### Young's modulus, volume per atom and formation energy of crystals of space group Immm

Using PET-OMat-S as implemented in UPET, the Young's modulus, volume per atom and formation energy of 15 crystals of space group Immm were calculated. The results are shown below.

```
crystal    Young's modulus (GPa)  volume per atom (Å³)  formation energy (eV/atom)
Ti2MoN3                   293.00                   9.8                      -1.262
Sc2ZrN3                   370.68                  11.7                      -1.966
HfTa2C3                   466.67                  11.6                      -0.795
Zr2VCN2                   357.40                  11.4                      -1.230
Zr4NbN5                   308.74                  11.9                      -1.641
Sc2MnS3                   105.28                  17.5                      -1.437
Na5Br2Cl3                  32.52                  24.9                      -1.844
Ni2Mo                     258.69                  12.3                      -0.092
Y2Se3                      55.86                  29.6                      -1.903
Al6GaIn                    51.12                  18.2                       0.093
Co2IrSi6                  148.58                  13.8                      -0.446
CuAg3Sn2                   60.78                  20.0                       0.039
InSb                       63.56                  28.2                      -0.002
Co2RuSi6                  109.70                  13.8                      -0.373
VPt2                      280.82                  14.7                      -0.557
```

- Of all entries, Na5Br2Cl3 has the lowest Young's modulus at 32.52 GPa, and HfTa2C3 the highest at 466.67 GPa.
- As a rule, though with some exceptions, the crystals with the larger volumes per atom have the lower Young's moduli.
- For Sc2ZrN3 (volume per atom 11.7 Å³, Young's modulus 370.68 GPa) and Ti2MoN3 (volume per atom 9.8 Å³, Young's modulus 293.00 GPa), the tendency fails: the larger volume per atom belongs to Sc2ZrN3, yet its Young's modulus is higher.